What follows are the calculated band gaps of 10 crystals of space group Pnma that contain oxygen. The method was PBEsol, and the program was FLEUR MaX-R8.1. The mean atomic mass is not a computed result. It follows directly from each formula.

| crystal | mean atomic mass (u) | band gap (eV) |
|---|---|---|
| TiO2 | 26.62 | 3.11 |
| RbLiO | 36.14 | 2.45 |
| NaSbO3 | 38.55 | 1.49 |
| Zr2N2O | 45.29 | 0.00 |
| SrZrO3 | 45.37 | 3.74 |
| NaTaO3 | 50.39 | 2.70 |
| SrSnO3 | 50.87 | 1.97 |
| LaYO3 | 55.16 | 4.37 |
| In2O3 | 55.53 | 0.32 |
| CdSnO3 | 55.82 | 0.84 |

At the top of the band gap scale sits LaYO3, with 4.37 eV. At the bottom sits Zr2N2O, with 0.00 eV. There is no clear link between the mean atomic mass and the band gap in these crystals. By mean atomic mass, LaYO3 and In2O3 are close to twins, at 55.16 u and 55.53 u. By band gap, they are clearly apart, at 4.37 eV and 0.32 eV.